Crystals of space group Fm-3m: shear modulus, elastic constant C12 and volume per atom

Calculated with vdW-DF-cx in SIESTA 5.4.2: shear modulus, elastic constant C12 and volume per atom for 8 crystals of space group Fm-3m.

| crystal | shear modulus (GPa) | C12 (GPa) | volume per atom (Å³) |
|---|---|---|---|
| LaSc3 | 19 | 48.19 | 26.329 |
| Cd6Mo | 40 | 70.36 | 21.023 |
| Cs2NaYF6 | 19 | 17.36 | 18.776 |
| Rb2NaYF6 | 22 | 15.86 | 17.828 |
| CaSiF6 | 26 | 10.53 | 15.599 |
| Zn6Mo | 51 | 94.41 | 15.415 |
| BaSrNb2O6 | 97 | 95.55 | 13.425 |
| BaCaNb2O6 | 91 | 94.80 | 13.263 |

A larger volume per atom generally goes with a lower shear modulus here, though not in every case. Compare Cd6Mo and Rb2NaYF6. Cd6Mo has a larger volume per atom (21.023 Å³ vs 17.828 Å³), but its shear modulus is higher: 40 GPa vs 22 GPa. For the 3 crystals that contain fluorine, mean shear modulus is 22 GPa. For all others it is 60 GPa.